Calculations with r2SCAN in the unnamed code provide the Fermi velocity and density of states at the Fermi level of the 8 crystals that contain niobium shown in the table below. The geometries were not optimised in this step, having previously been relaxed with PBEsol. Unlike the other quantities, the mean atomic mass is not calculated but derived from the chemical formula.

```
crystal   structure  mean Fermi velocity (×10⁵ m/s)  DOS at the Fermi level (states/eV per atom)  mean atomic mass (u)
NbMnTlCo      F-43m                           2.147                                          0.9                   103
TaNbSi2        R-3m                           6.039                                          0.5                    83
Nb2TeC         Imm2                           4.466                                          0.3                    81
ErNbC2         R-3m                           1.035                                          1.4                    71
Nb2SeC         Imm2                           3.888                                          0.2                    69
LaNbC2         R-3m                           4.843                                          0.2                    64
ZrNbC2         R-3m                           7.260                                          0.3                    52
YNbC2          R-3m                           5.493                                          0.2                    51
```

Crystals with a higher density of states at the Fermi level tend, on the whole, to have a higher mean atomic mass as well. ErNbC2 departs from this tendency. Its density of states at the Fermi level is higher than that of TaNbSi2 (1.4 states/eV per atom against 0.5 states/eV per atom), yet its mean atomic mass is lower (71 u against 83 u).